**Crystals of space group P4/mmm that contain silicon: formation energy, mean nearest-neighbour distance and density**

The table lists the formation energy, mean nearest-neighbour distance and density of 10 crystals of space group P4/mmm that contain silicon, calculated with MACE-MPA-0 in MACE.

| crystal | formation energy (eV/atom) | mean nearest-neighbour distance (Å) | density (g/cm³) |
|---|---|---|---|
| AlNi2Si | −0.512 | 2.46 | 6.2 |
| Hf2Co4SiGe | −0.375 | 2.52 | 10.7 |
| ZrVSiC | −0.161 | 2.35 | 5.4 |
| CuSiSb2 | 0.421 | 2.97 | 6.8 |
| Ru2Si5 | −0.272 | 2.35 | 5.5 |
| InPt5Si | −0.549 | 2.57 | 16.4 |
| CoNi3Si8 | −0.400 | 2.33 | 4.8 |
| La2NiSiS6 | −1.097 | 2.45 | 4.8 |
| Cd7Si | 0.140 | 3.11 | 7.7 |
| NiPt6Si | −0.191 | 2.74 | 17.8 |

Crystals with a larger mean nearest-neighbour distance tend to have a higher density as well. CuSiSb2 and Hf2Co4SiGe do not follow this: CuSiSb2 has the larger mean nearest-neighbour distance (2.97 Å against 2.52 Å), but its density is lower (6.8 g/cm³ against 10.7 g/cm³).